The table below gives the estimated Vickers hardness and Debye temperature for 11 crystals of two elements, all of them calculated with rev-vdW-DF2 in VASP 6.6.1.

| crystal | estimated Vickers hardness (GPa) | elastic Debye temperature (K) |
|---|---|---|
| SiC (P6_3mc) | 28 | 1148.6 |
| BP (wurtzite) | 25 | 1065.0 |
| SiC (zinc blende) | 28 | 1150.1 |
| InN (zinc blende) | 8 | 363.2 |
| AlN (wurtzite) | 19 | 928.4 |
| BAs (zinc blende) | 19 | 669.2 |
| BP (zinc blende) | 25 | 1063.9 |
| SiC (wurtzite) | 28 | 1144.3 |
| BN (zinc blende) | 58 | 1898.1 |
| AlSb (wurtzite) | 4 | 276.3 |
| InN (wurtzite) | 8 | 366.5 |

On the whole, the Debye temperature rises with the estimated Vickers hardness: where the estimated Vickers hardness is higher, the Debye temperature is mostly higher too. At 1898.1 K, the Debye temperature of BN is the highest in the table. The lowest Debye temperature, 276.3 K, belongs to AlSb.